## Indium vacancies in crystals that contain indium: defect formation energy and density of states near the Fermi level

Below are defect formation energy and density of states near the Fermi level for 12 indium vacancies in crystals that contain indium. Every value is a calculated result. The calculations used PBEsol and were run in Quantum ESPRESSO.

| crystal | crystal structure | defect | defect formation energy (eV) | DOS within 0.4 eV of the Fermi level (states/eV per atom) |
|---|---|---|---|---|
| In2Au2BiSb | P-4m2 | In vacancy (site 1 of 2), cell of 23 atoms | 1.08 | 0.42 |
| Mn6GaInC2 | Fm-3m | In vacancy, cell of 39 atoms | 2.64 | 0.90 |
| In | R-3m | In vacancy, cell of 26 atoms | 0.43 | 0.44 |
| TaNbIn2N4 | P-6m2 | In vacancy, cell of 31 atoms | -1.09 | 0.30 |
| Li2InIr | F-43m | In vacancy, cell of 31 atoms | 2.79 | 0.32 |
| InSb | Cmcm | In vacancy (site 1 of 2), cell of 23 atoms | 0.87 | 0.41 |
| AlIn2P3 | P-3m1 | In vacancy, cell of 23 atoms | 2.14 | 0.52 |
| La2InNi2 | P4/mbm | In vacancy, cell of 29 atoms | 1.76 | 0.72 |
| In2Bi | P-6m2 | In vacancy (11-fold site), cell of 26 atoms | 0.47 | 0.48 |
| Al4In2PN5 | P3m1 | In vacancy (4-fold site), cell of 35 atoms | 5.16 | 0.23 |
| LaInPt4 | I-4m2 | In vacancy, +1% biaxial strain in the (001) plane, cell of 23 atoms | 1.00 | 0.43 |
| Ti4In2CN | P-3m1 | In vacancy, cell of 31 atoms | 2.46 | 0.53 |

No clear tendency links the defect formation energy to the density of states near the Fermi level in these data. The defect formation energy is highest for the In vacancy in Al4In2PN5 (5.16 eV) and lowest for the In vacancy in TaNbIn2N4 (-1.09 eV). All defects are treated as neutral. The defect energies assume that atoms are exchanged with the pure elements.